**Computed data for films with (100) faces that contain germanium: surface energy and mean nearest-neighbour distance**

The table lists the calculated surface energy and mean nearest-neighbour distance of 11 films with (100) faces that contain germanium, obtained with PET-OMat-S in UPET 0.3.1.

| crystal | crystal structure | film | surface energy (J/m²) | mean nearest-neighbour distance (Å) |
|---|---|---|---|---|
| SiGeO4(100) | Pmn2_1 | 8.4 Å | 1.95 | 1.7665 |
| ZrNiGe2(100) | Pmn2_1 | 3.9 Å | 1.14 | 2.4930 |
| NiPdSiGe(100) | Pmn2_1 | 3.5 Å | 1.07 | 2.2746 |
| CoNiSiGe(100) | P2_1 | 13.7 Å | 1.09 | 2.3094 |
| Sc5GeTe4(100) | I4/m | 4.6 Å | 0.65 | 2.8087 |
| NaAlGe(100) | P4/nmm | 6.3 Å | 0.56 | 2.7469 |
| RuGeS(100) | Pmn2_1 | 5.9 Å | 1.23 | 2.3326 |
| NiGe(100) | Pnma | 10.8 Å | 1.63 | 2.3718 |
| Pd2SiGe(100) | Pmma | 7.3 Å | 0.57 | 2.5022 |
| Ni2SiGe(100) | Pmn2_1 | 6.7 Å | 1.52 | 2.2905 |
| Sc2GeTe4(100) | I-4m2 | 5.9 Å | 0.13 | 2.7873 |

In the table, the largest mean nearest-neighbour distance belongs to Sc5GeTe4(100) (2.8087 Å) and the smallest mean nearest-neighbour distance to SiGeO4(100) (1.7665 Å). As a tendency, a smaller mean nearest-neighbour distance is found together with a higher surface energy. Against this tendency, NiGe(100) has a higher surface energy than NiPdSiGe(100) (1.63 J/m² and 1.07 J/m²) and still a larger mean nearest-neighbour distance (2.3718 Å and 2.2746 Å).